Below are volume per atom, shear modulus, band gap and effective electron mass of 16 crystals that contain bismuth, calculated with PBE using VASP.

```json
[
  {"crystal": "K2Ca2BiAs", "structure": "P4mm", "volume per atom (Å³)": 37.8, "shear modulus (GPa)": 9.63, "band gap (eV)": 0.942, "electron mass (mₑ)": 0.18},
  {"crystal": "LiBiTe2", "structure": "R-3m", "volume per atom (Å³)": 30.0, "shear modulus (GPa)": 17.72, "band gap (eV)": 1.078, "electron mass (mₑ)": 0.15},
  {"crystal": "BaLiBi", "structure": "P-6m2", "volume per atom (Å³)": 34.2, "shear modulus (GPa)": 18.21, "band gap (eV)": 0.358, "electron mass (mₑ)": 0.07},
  {"crystal": "NaBiSeS", "structure": "R3m", "volume per atom (Å³)": 26.0, "shear modulus (GPa)": 22.16, "band gap (eV)": 1.284, "electron mass (mₑ)": 0.20},
  {"crystal": "YBiO4", "structure": "I4_1/amd", "volume per atom (Å³)": 16.0, "shear modulus (GPa)": 22.47, "band gap (eV)": 0.800, "electron mass (mₑ)": 0.23},
  {"crystal": "BiAsO4", "structure": "Cmcm", "volume per atom (Å³)": 16.3, "shear modulus (GPa)": 26.51, "band gap (eV)": 1.920, "electron mass (mₑ)": 0.50},
  {"crystal": "InCu2BiO4", "structure": "P2/m", "volume per atom (Å³)": 15.9, "shear modulus (GPa)": 27.68, "band gap (eV)": 1.332, "electron mass (mₑ)": 0.57},
  {"crystal": "Bi4PClO4", "structure": "C2/m", "volume per atom (Å³)": 19.5, "shear modulus (GPa)": 31.93, "band gap (eV)": 0.465, "electron mass (mₑ)": 0.20},
  {"crystal": "KBiO2", "structure": "R-3m", "volume per atom (Å³)": 18.0, "shear modulus (GPa)": 37.17, "band gap (eV)": 0.932, "electron mass (mₑ)": 0.35},
  {"crystal": "CsLi6BiO6", "structure": "R-3m", "volume per atom (Å³)": 11.6, "shear modulus (GPa)": 51.14, "band gap (eV)": 1.483, "electron mass (mₑ)": 0.44},
  {"crystal": "Ba2TaBiO6", "structure": "Fm-3m", "volume per atom (Å³)": 16.4, "shear modulus (GPa)": 51.52, "band gap (eV)": 2.684, "electron mass (mₑ)": 0.68},
  {"crystal": "Zr2Co2BiSb", "structure": "R3m", "volume per atom (Å³)": 19.5, "shear modulus (GPa)": 70.14, "band gap (eV)": 0.968, "electron mass (mₑ)": 1.71},
  {"crystal": "Zr4Co4BiSb3", "structure": "P-43m", "volume per atom (Å³)": 19.2, "shear modulus (GPa)": 74.10, "band gap (eV)": 1.018, "electron mass (mₑ)": 1.69},
  {"crystal": "Li2NbBiO6", "structure": "R-3", "volume per atom (Å³)": 11.6, "shear modulus (GPa)": 74.20, "band gap (eV)": 1.282, "electron mass (mₑ)": 0.75},
  {"crystal": "LuAl2BiO6", "structure": "R3", "volume per atom (Å³)": 10.9, "shear modulus (GPa)": 90.68, "band gap (eV)": 3.004, "electron mass (mₑ)": 0.46},
  {"crystal": "Sc2BiN3", "structure": "Immm", "volume per atom (Å³)": 13.4, "shear modulus (GPa)": 98.72, "band gap (eV)": 0.510, "electron mass (mₑ)": 0.72}
]
```

At the top of the range in shear modulus stands Sc2BiN3 with 98.72 GPa. At the bottom stands K2Ca2BiAs with 9.63 GPa. As a rule, the entries with a larger effective electron mass are also those with a higher shear modulus. BiAsO4 and KBiO2 go against this: BiAsO4 has the larger effective electron mass of the two (0.50 mₑ against 0.35 mₑ), yet its shear modulus is lower, 26.51 GPa against 37.17 GPa.